# Crystals that contain aluminium: calculated formation energy and maximum atomic spin moment

The table lists formation energy and maximum atomic spin moment for 11 crystals that contain aluminium. All values were calculated with r2SCAN in VASP.

```
crystal       structure  formation energy (eV/atom)  max. spin moment of an atom (μB)
AlCo2             P-3m1                      -0.357                             2.167
Al2FeRuO6          C2/m                      -1.273                             3.746
TaAlCo2         Heusler                      -0.523                             1.163
Al2Ni2Cu3Pt3         Pm                      -0.256                             0.807
AlFeCo2         Heusler                      -0.419                             2.898
Al4CoPtRh2       P4/mmm                      -0.965                             0.943
La2AlFeO6          C2/m                      -3.235                             4.103
Mn4Al5Ni         P4/mmm                      -0.395                             2.849
AlFeBi2O6            R3                      -1.886                             4.100
AlFe6SnC2         Fm-3m                       0.092                             2.065
La2AlFeSe6        Fm-3m                      -1.175                             3.611
```

The formation energy and the maximum atomic spin moment tend to move in opposite directions. One exception involves AlCo2 and Al4CoPtRh2. Of the two, AlCo2 has the higher formation energy, -0.357 eV/atom to -0.965 eV/atom. Its maximum atomic spin moment, at 2.167 μB, is larger than the 0.943 μB of Al4CoPtRh2. Averaged over the 3 crystals that contain oxygen, the maximum atomic spin moment is 3.983 μB. The remaining crystals give 2.063 μB. La2AlFeO6 has the largest maximum atomic spin moment in the table, at 4.103 μB. Al2Ni2Cu3Pt3 has the smallest, at 0.807 μB. Some of these crystals exist only on paper. Calculations like these cannot show which of them can be made.